Table lists 17 point defects in crystals that contain selenium with change in volume per atom and distance to the site's neighbours, calculated with PBE+D3(BJ) in GPAW 26.7.0.

| crystal | crystal structure | defect | change in volume (%) | mean distance to neighbours (Å) |
|---|---|---|---|---|
| ZrSe2 | CdI2 type | 11.1% Lu, +0.75% biaxial strain in the (0001) plane | -0.1 | 2.7650 |
| Mo2SeS3 | Cm | 25% Ta | 1.8 | 2.4779 |
| GaSe | P6_3/mmc | Sb-doped, cell of 32 atoms | 0.9 | 2.6176 |
| InSe | P-6m2 | Ge-doped, +1.5% biaxial strain in the (0001) plane, cell of 32 atoms | -0.5 | 2.6202 |
| Ga4Se3S | P3m1 | Fe-doped, −2.4% biaxial strain in the (0001) plane, cell of 32 atoms | -1.0 | 2.3999 |
| ZrTiSe2S2 | P3m1 | 12.5% As, −3% biaxial strain in the (0001) plane | -1.1 | 2.7229 |
| SnSeS | P3m1 | 11.1% P, +0.75% biaxial strain in the (0001) plane | -3.1 | 2.6005 |
| LaCuBi2Se5 | P3m1 | Sb-doped, cell of 36 atoms | -0.2 | 2.9929 |
| Hf2TeSe2S | P3m1 | 11.1% Cl | 0.2 | 2.7053 |
| GaInTeSe | R3m | 14.3% Pb | 1.9 | 2.9735 |
| ZrHfSnSe6 | P3m1 | Br-doped, cell of 36 atoms | 0.8 | 2.8832 |
| Ga4TeSe2S | P2/m | 25% Cl | -1.0 | 2.5827 |
| V2Mo2Se3S5 | P3m1 | 16.7% As | -1.2 | 2.5999 |
| GaInSe2 | P-3m1 | 25% Pb, −1.2% biaxial strain in the (0001) plane | 0.3 | 2.8774 |
| TaSe2 | CdI2 type | 5.56% P, −2.25% biaxial strain in the (0001) plane | -0.9 | 2.4652 |
| Ga3InSe3S | P3m1 | 16.7% Cl | -1.8 | 2.6480 |
| Mo4Se7S | P3m1 | 25% Nb | 1.6 | 2.5692 |

- GaInTeSe with 14.3% Pb has the largest change in volume per atom in the table, 1.9 %. SnSeS with 11.1% P has the smallest, -3.1 %.
- In this set, change in volume per atom does not follow distance to the site's neighbours in any clear way.
- Similar distance to the site's neighbours, different change in volume per atom: Mo2SeS3 with 25% Ta (2.4779 Å, 1.8 %) and TaSe2 with 5.56% P (2.4652 Å, -0.9 %).